Calculated with PBE in VASP, the change in volume per atom and substitution energy of 7 gallium-doped crystals are listed here.

```
crystal     crystal structure                      defect  change in volume (%)  substitution energy (eV)
Mg3ZnO4                 Pm-3m  Ga-doped, cell of 32 atoms                 1.692                      1.07
Si3Ge3N8                   Cc  Ga-doped, cell of 28 atoms                 0.819                      1.03
ZnCd2HgTe4                I-4  Ga-doped, cell of 32 atoms                -0.007                      0.24
Si3Ge7                    R3m  Ga-doped, cell of 30 atoms                 0.530                      0.21
TiZn2O4                P4_122  Ga-doped, cell of 28 atoms                -0.341                      0.20
MgZn3O4                  P3m1  Ga-doped, cell of 32 atoms                 0.703                     -0.13
Sc2Al                P6_3/mmc  Ga-doped, cell of 36 atoms                -0.275                     -0.41
```

As a rule, though not in every case, the crystals with a larger change in volume per atom also have a higher substitution energy. The tendency fails for Ga-doped MgZn3O4 and Ga-doped ZnCd2HgTe4: change in volume per atom 0.703 % against -0.007 %, substitution energy -0.13 eV against 0.24 eV. The crystal with the larger change in volume per atom, Ga-doped MgZn3O4, has the lower substitution energy. The defects are neutral, and their energies are for atoms exchanged with the pure elements.